Effective electron mass and density for a set of crystals that contain nitrogen

Below are 9 crystals that contain nitrogen. Their effective electron mass and density come from HSE06 calculations run in the unnamed code.

```
crystal,structure,electron mass (mₑ),density (g/cm³)
Lu2TaN3O,Immm,0.251,10.6
HgCN2,R-3m,0.471,7.1
AgAsN2,I-42d,0.230,6.9
Ga6As5N,P31m,0.074,5.5
SiGe4SnN8,Pm,0.283,5.2
Al4GaN5,R-3m,0.411,4.9
TiGeN2O,Cc,1.969,3.6
Cu2SeC2SN2,Pm,0.488,3.1
PNO,I2_12_12_1,0.782,2.7
```

Of the crystals in the table, Lu2TaN3O has the highest density, 10.6 g/cm³, and PNO the lowest, 2.7 g/cm³. The density and the effective electron mass tend to run against each other. A higher density usually comes with a smaller effective electron mass. This does not hold for Lu2TaN3O against Ga6As5N. With 10.6 g/cm³ its density is higher than the 5.5 g/cm³ of Ga6As5N, but its effective electron mass is larger: 0.251 mₑ compared with 0.074 mₑ. A further case is HgCN2 compared with SiGe4SnN8. Although HgCN2 has the higher density of the two, at 7.1 g/cm³ against 5.2 g/cm³, it shows the larger effective electron mass, 0.471 mₑ against 0.283 mₑ.